Calculated values: outward shift of the neighbours and maximum shift of a host atom of point defects in crystals that contain nitrogen

Listed below are the outward shift of the neighbours and maximum shift of a host atom of 9 point defects in crystals that contain nitrogen. All values were calculated with SevenNet-0 in SevenNet 0.13.0.

| crystal | crystal structure | defect | mean outward shift of neighbours (Å) | max. shift of a host atom (Å) |
|---|---|---|---|---|
| Si3Ge3N8 | Pm | Si-on-Ge antisite (site 1 of 3), cell of 28 atoms | −0.079 | 0.084 |
| Nb2V2CN3 | Imm2 | Nb-on-V antisite, cell of 32 atoms | 0.063 | 0.101 |
| Si3GeSn2N8 | Pm | Ge-on-Si antisite (site 2 of 3), cell of 28 atoms | 0.090 | 0.105 |
| Ta3Nb4VN8 | Cm | Nb vacancy (site 3 of 4), cell of 31 atoms | 0.062 | 0.136 |
| Sc4InN5 | R-3m | N vacancy (site 3 of 3), cell of 29 atoms | 0.029 | 0.136 |
| Si3N4 | I-43d | Si vacancy, cell of 27 atoms | 0.163 | 0.165 |
| Si2GeN4 | P2_1/m | Si vacancy (site 2 of 2), cell of 27 atoms | 0.158 | 0.318 |
| ZrHf4N5 | R3m | Hf vacancy (site 1 of 4), cell of 29 atoms | 0.332 | 0.460 |
| ScAlN2 | Pna2_1 | N vacancy (site 2 of 2), cell of 31 atoms | 0.225 | 0.473 |

Among these crystals, the N vacancy in ScAlN2 has the largest maximum shift of a host atom, at 0.473 Å, and the Si-on-Ge antisite in Si3Ge3N8 the smallest maximum shift of a host atom, at 0.084 Å. A larger outward shift of the neighbours mostly goes with a larger maximum shift of a host atom. The Nb-on-V antisite in Nb2V2CN3 runs against this tendency: its outward shift of the neighbours is larger than that of the N vacancy in Sc4InN5 (0.063 Å vs. 0.029 Å), but its maximum shift of a host atom is smaller (0.101 Å vs. 0.136 Å).